**Density, volume per atom and lattice parameter c across crystals with the rutile structure that contain sulfur**

For 6 crystals with the rutile structure that contain sulfur, we calculated the density, volume per atom and lattice parameter c. The calculations used PBEsol and were carried out in VASP.

| crystal | density (g/cm³) | volume per atom (Å³) | c (Å) |
|---|---|---|---|
| SiS2 | 3.0 | 17.151 | 3.3257 |
| TiS2 | 3.3 | 18.924 | 3.3367 |
| GeS2 | 3.9 | 19.483 | 3.4900 |
| NbS2 | 4.4 | 19.757 | 3.2896 |
| SnS2 | 4.4 | 23.249 | 3.7771 |
| PbS2 | 5.7 | 26.140 | 3.9747 |

At the top of the volume per atom scale sits PbS2, with 26.140 Å³. At the bottom sits SiS2, with 17.151 Å³. Crystals with a higher density tend to have a larger volume per atom as well. Density is mass per volume, counted atom by atom. The mean atomic mass in u, divided by the volume per atom in Å³, gives it. A factor of 1.6605 turns that into g/cm³.